Distance to the site's neighbours, density of states near the Fermi level and substitution energy computed for point defects in crystals that contain titanium

13 point defects in crystals that contain titanium were calculated with r2SCAN+D3(BJ) in the unnamed plane-wave code. The table gives their distance to the site's neighbours, density of states near the Fermi level and substitution energy.

| crystal | crystal structure | defect | mean distance to neighbours (Å) | DOS within 0.4 eV of the Fermi level (states/eV per atom) | substitution energy (eV) |
|---|---|---|---|---|---|
| Hf2TiC3 | I4/mmm | B-doped, cell of 30 atoms | 2.32 | 0.162 | 1.47 |
| ZrTiSe4 | P2/m | Cl-doped, cell of 24 atoms | 2.68 | 0.367 | −0.95 |
| TiTaCN | R3m | Bi-doped, cell of 52 atoms | 2.32 | 0.309 | 9.00 |
| TiTe2 | CdI2 type | In-doped, cell of 27 atoms | 2.92 | 0.440 | 2.32 |
| Ti | P6/mmm | Sc-doped, cell of 36 atoms | 2.99 | 0.963 | 0.27 |
| TiSe2 | R-3m | Ta-doped, cell of 36 atoms | 2.57 | 0.343 | 1.03 |
| TiS | WC type | Cl-doped, cell of 54 atoms | 2.50 | 0.272 | 1.43 |
| TiMo3Te2Se6 | Imm2 | Br-doped, cell of 24 atoms | 2.59 | 0.303 | 0.28 |
| Ti2SiGe | Pmmm | Ga-doped, −1.2% biaxial strain in the (100) plane, cell of 32 atoms | 2.76 | 0.564 | 0.06 |
| Ti3In | P6_3/mmc | Zn-doped, cell of 24 atoms | 2.86 | 1.129 | 0.54 |
| Zr3TiTe7Se | P3m1 | Bi-doped, cell of 36 atoms | 2.99 | 0.415 | 1.66 |
| TiNbAl6 | C2/m | In-doped, cell of 24 atoms | 2.86 | 0.299 | 0.75 |
| TiNb2PtS8 | P3m1 | W-doped, cell of 48 atoms | 2.44 | 0.347 | 1.89 |

Crystals with a higher density of states near the Fermi level mostly have a larger distance to the site's neighbours as well. W-doped TiNb2PtS8 and In-doped TiNbAl6 go against this: W-doped TiNb2PtS8 has the higher density of states near the Fermi level (0.347 states/eV per atom against 0.299 states/eV per atom), yet its distance to the site's neighbours is smaller, 2.44 Å against 2.86 Å. The same holds for Zn-doped Ti3In and Bi-doped Zr3TiTe7Se. With 1.129 states/eV per atom, Zn-doped Ti3In has a higher density of states near the Fermi level than Bi-doped Zr3TiTe7Se at 0.415 states/eV per atom, but its distance to the site's neighbours of 2.86 Å is smaller than the value of 2.99 Å found for Bi-doped Zr3TiTe7Se. The density of states near the Fermi level ranges from 0.162 states/eV per atom for B-doped Hf2TiC3 to 1.129 states/eV per atom for Zn-doped Ti3In.

Energies are given for neutral defects, with atoms exchanged with the pure elements.